**A look at change in volume per atom and distance to the site's neighbours in point defects in crystals that contain magnesium**

Calculations with MACE-MPA-0 in MACE 0.3.16 give the change in volume per atom and distance to the site's neighbours of 11 point defects in crystals that contain magnesium, collected in the table below.

| crystal | crystal structure | defect | change in volume (%) | mean distance to neighbours (Å) |
|---|---|---|---|---|
| KMgF3 | cubic perovskite | 12.5% Bi | 8.399 | 2.25 |
| MgZnO2 | P3m1 | 25% Sb, −1% biaxial strain in the (0001) plane | 5.878 | 2.27 |
| Mg2ZnCdO4 | P4/mmm | P-doped, cell of 32 atoms | 4.364 | 2.41 |
| Mg2SiGeN4 | P2_1 | S-doped, cell of 32 atoms | 3.683 | 2.31 |
| LiMg7 | P-6m2 | 25% Zr | 0.538 | 3.16 |
| MgRh6P4 | P-6m2 | O-doped, cell of 33 atoms | 0.304 | 2.63 |
| MgTiB2O6 | R-3 | 14.3% Cu | 0.192 | 2.17 |
| MgGeN2 | P3m1 | Ga-doped, −0.5% biaxial strain in the (0001) plane, cell of 36 atoms | −0.070 | 1.84 |
| Mg3CdO4 | P-4m2 | Al-doped, cell of 32 atoms | −0.365 | 1.82 |
| Mg2Zn3O5 | R3m | Li-doped, cell of 30 atoms | −0.430 | 2.02 |
| MgHfSi2O7 | C2 | B-doped, cell of 33 atoms | −1.994 | 1.49 |

Looking at change in volume per atom alone, KMgF3 with 12.5% Bi leads with 8.399 %, and B-doped MgHfSi2O7 trails with −1.994 %. By and large, the larger the change in volume per atom, the larger the distance to the site's neighbours. KMgF3 with 12.5% Bi and LiMg7 with 25% Zr go against this tendency. KMgF3 with 12.5% Bi has the larger change in volume per atom (8.399 % against 0.538 %), yet its distance to the site's neighbours is smaller than that of LiMg7 with 25% Zr: 2.25 Å compared with 3.16 Å.